**Computed density, lattice parameter a and formation energy of crystals of space group Fm-3m**

The values in the table were obtained from WC calculations in GPAW and cover the density, lattice parameter a and formation energy of 8 crystals of space group Fm-3m.

| crystal | density (g/cm³) | a (Å) | formation energy (eV/atom) |
|---|---|---|---|
| Li3La | 2.582 | 7.43 | 0.2291 |
| Na3Cd | 2.619 | 7.72 | -0.0082 |
| SrGe2PbO6 | 7.917 | 7.66 | -1.8556 |
| Rb2CdHgF6 | 5.524 | 8.96 | -2.1819 |
| SnF3 | 3.603 | 8.65 | -2.4037 |
| BaSrTi2O6 | 5.645 | 7.89 | -3.2071 |
| BaSrZr2O6 | 5.838 | 8.30 | -3.3677 |
| BaSrHf2O6 | 7.921 | 8.28 | -3.3953 |

Across the table, the formation energy was generally lower for crystals whose density was higher. Against this tendency, SrGe2PbO6 had a higher density than SnF3 (7.917 g/cm³ against 3.603 g/cm³) but a formation energy that was higher (-1.8556 eV/atom against -2.4037 eV/atom). Along the series BaSrTi2O6 -3.2071 eV/atom, BaSrZr2O6 -3.3677 eV/atom, BaSrHf2O6 -3.3953 eV/atom, in which one element moved down its group while the rest stayed the same, every step lowered the formation energy. Although their density was almost equal, at 7.917 g/cm³ for SrGe2PbO6 and 7.921 g/cm³ for BaSrHf2O6, the formation energy differed clearly, with -1.8556 eV/atom for SrGe2PbO6 and -3.3953 eV/atom for BaSrHf2O6.

Whether all of these crystals can be made was not settled by these calculations. Some of them exist only on paper.